## Comparison of films with (100) faces that contain silver by calculated surface energy and mean nearest-neighbour distance

For 13 films with (100) faces that contain silver, the surface energy and mean nearest-neighbour distance were calculated with PET-OMAD-S using UPET 0.3.1, and the results are given in the table.

```json
[
  {"crystal": "AgIrSi2(100)", "crystal structure": "Pmn2_1", "film": "3.6 Å", "surface energy (J/m²)": 1.297, "mean nearest-neighbour distance (Å)": 2.390},
  {"crystal": "Ag2PdSn(100)", "crystal structure": "Pmmn", "film": "7.0 Å", "surface energy (J/m²)": 0.893, "mean nearest-neighbour distance (Å)": 2.757},
  {"crystal": "LaAgSb2(100)", "crystal structure": "P4/nmm", "film": "4.4 Å", "surface energy (J/m²)": 0.762, "mean nearest-neighbour distance (Å)": 2.874},
  {"crystal": "AlAg8(100)", "crystal structure": "I4/mmm", "film": "4.3 Å", "surface energy (J/m²)": 1.258, "mean nearest-neighbour distance (Å)": 2.747},
  {"crystal": "Cu2AgCl3(100)", "crystal structure": "I-4m2", "film": "7.5 Å", "surface energy (J/m²)": 0.034, "mean nearest-neighbour distance (Å)": 2.275},
  {"crystal": "Hf4InAg(100)", "crystal structure": "C2/m", "film": "5.8 Å", "surface energy (J/m²)": 2.510, "mean nearest-neighbour distance (Å)": 2.972},
  {"crystal": "Cu2AgSn2(100)", "crystal structure": "C2/m", "film": "7.7 Å", "surface energy (J/m²)": 0.736, "mean nearest-neighbour distance (Å)": 2.698},
  {"crystal": "NaAg2SbS4(100)", "crystal structure": "I-42m", "film": "15.2 Å", "surface energy (J/m²)": 0.307, "mean nearest-neighbour distance (Å)": 2.434},
  {"crystal": "Li2CdAg(100)", "crystal structure": "F-43m", "film": "11.4 Å", "surface energy (J/m²)": 0.735, "mean nearest-neighbour distance (Å)": 2.751},
  {"crystal": "Cu2AgSn(100)", "crystal structure": "Pmn2_1", "film": "8.9 Å", "surface energy (J/m²)": 0.912, "mean nearest-neighbour distance (Å)": 2.642},
  {"crystal": "LiAg3(100)", "crystal structure": "I4/mmm", "film": "8.0 Å", "surface energy (J/m²)": 0.985, "mean nearest-neighbour distance (Å)": 2.761},
  {"crystal": "Ag8Au(100)", "crystal structure": "I4/mmm", "film": "8.6 Å", "surface energy (J/m²)": 1.217, "mean nearest-neighbour distance (Å)": 2.789},
  {"crystal": "KAgTe(100)", "crystal structure": "P4/nmm", "film": "9.4 Å", "surface energy (J/m²)": 0.298, "mean nearest-neighbour distance (Å)": 2.950}
]
```

The highest surface energy in the table is found for Hf4InAg(100) (2.510 J/m²), and the lowest surface energy for Cu2AgCl3(100) (0.034 J/m²). No clear relation between surface energy and mean nearest-neighbour distance is apparent in this table.